Values of substitution energy and maximum gap near the Fermi level for a set of chlorine-doped crystals

Below are the substitution energy and maximum gap near the Fermi level of 9 chlorine-doped crystals. None of these numbers comes from experiment. They were all calculated in GPAW at the PBE+D3(BJ) level.

```json
[
  {"crystal": "Sb4Se3S3", "crystal structure": "Pm", "defect": "Cl-doped, cell of 40 atoms", "substitution energy (eV)": 0.0, "max. gap near the Fermi level (eV)": 0.85},
  {"crystal": "TeI", "crystal structure": "–", "defect": "Cl-doped, sheet, cell of 32 atoms", "substitution energy (eV)": -0.2, "max. gap near the Fermi level (eV)": 0.76},
  {"crystal": "SnSeS", "crystal structure": "P3m1", "defect": "Cl-doped, cell of 27 atoms", "substitution energy (eV)": -0.4, "max. gap near the Fermi level (eV)": 0.74},
  {"crystal": "WS2", "crystal structure": "P6_3/mmc", "defect": "Cl-doped, +2.4% biaxial strain in the (0001) plane, cell of 24 atoms", "substitution energy (eV)": 1.6, "max. gap near the Fermi level (eV)": 0.50},
  {"crystal": "WSe2", "crystal structure": "P6_3/mmc", "defect": "Cl-doped, +4.5% biaxial strain in the (0001) plane, cell of 24 atoms", "substitution energy (eV)": 1.0, "max. gap near the Fermi level (eV)": 0.40},
  {"crystal": "In4TeSeS2", "crystal structure": "P3m1", "defect": "Cl-doped, cell of 32 atoms", "substitution energy (eV)": -0.5, "max. gap near the Fermi level (eV)": 0.38},
  {"crystal": "PtSn2Se4S2", "crystal structure": "Cm", "defect": "Cl-doped, cell of 27 atoms", "substitution energy (eV)": 0.2, "max. gap near the Fermi level (eV)": 0.28},
  {"crystal": "Pt3SnSe2S6", "crystal structure": "P3m1", "defect": "Cl-doped, cell of 36 atoms", "substitution energy (eV)": 0.5, "max. gap near the Fermi level (eV)": 0.22},
  {"crystal": "Sb4Te3Se3", "crystal structure": "P-1", "defect": "Cl-doped, cell of 30 atoms", "substitution energy (eV)": -0.3, "max. gap near the Fermi level (eV)": 0.21}
]
```

Which crystal has the highest substitution energy? It is Cl-doped WS2, at 1.6 eV. The lowest belongs to Cl-doped In4TeSeS2, at −0.5 eV. Look at the maximum gap near the Fermi level and substitution energy columns side by side. No clear trend appears in this set. The mean substitution energy is −0.3 eV for the 3 crystals that contain tellurium. It is 0.5 eV for the others in the table. We treat neutral defects only. Their energies assume the atoms come from, or go to, the pure elements.